Computed effective electron mass and minimum direct gap for a set of crystals of three elements

The entries of the following table give the effective electron mass and minimum direct gap of 6 crystals of three elements, as computed with r2SCAN+D3(BJ)-ATM in the unnamed plane-wave code. The crystal structures used here had been relaxed beforehand with PBE. The mean atomic mass given in the table is not a calculated result but follows directly from the chemical formula.

| crystal | structure | electron mass (mₑ) | mean atomic mass (u) | minimum direct gap (eV) |
|---|---|---|---|---|
| Mg6ZnS7 | R-3m | 0.44 | 31.12 | 2.8 |
| Al2SbAs | P-4m2 | 0.16 | 62.66 | 1.1 |
| Si3Ge3N8 | Cc | 0.37 | 29.59 | 3.7 |
| Mg6ZnSe7 | R-3m | 0.35 | 54.57 | 1.9 |
| ZrHf2N4 | Pm | 0.76 | 72.03 | 2.8 |
| ZrSn2N4 | Pm | 0.24 | 54.95 | 1.1 |

The minimum direct gap and the effective electron mass broadly rise together. Where the minimum direct gap is larger, the effective electron mass is usually larger too. A counterexample is provided by Si3Ge3N8, whose minimum direct gap of 3.7 eV is larger than the 2.8 eV of ZrHf2N4, while its effective electron mass of 0.37 mₑ is smaller than that of ZrHf2N4, which is 0.76 mₑ.